Computed shear modulus, density and volume per atom for a set of crystals that contain zinc

The shear modulus, density and volume per atom shown for these 9 crystals that contain zinc are calculated values, obtained with PBE+D3 in CP2K.

```
crystal              shear modulus (GPa)  density (g/cm³)  volume per atom (Å³)
CsRbCaZnBr6 (F-43m)                 14.3              4.0                  33.4
Sr2Zn4InTl (R-3m)                   14.3              6.7                  23.3
CdZnS2 (P3m1)                       22.6              4.5                  22.5
Li4ZnCdCl8 (F-43m)                  11.8              2.8                  20.6
Zn2HgSe3 (Immm)                     28.4              7.6                  20.6
ZnSnN2 (P-4m2)                      65.8              6.3                  13.9
ZnO (P4_2/mnm)                      28.6              5.3                  12.8
ZnGeN2 (R3m)                        71.8              5.8                  11.9
ZnSiN2 (R3m)                        88.3              4.7                  10.6
```

In most rows, shear modulus and volume per atom pull in opposite directions: a higher shear modulus usually comes with a smaller volume per atom. The rule does not hold for every pair. CsRbCaZnBr6 has a higher shear modulus than Li4ZnCdCl8 (14.3 GPa against 11.8 GPa), yet a larger volume per atom (33.4 Å³ against 20.6 Å³). Whether every crystal here can actually be made is a question these calculations cannot answer, and some are known only on paper.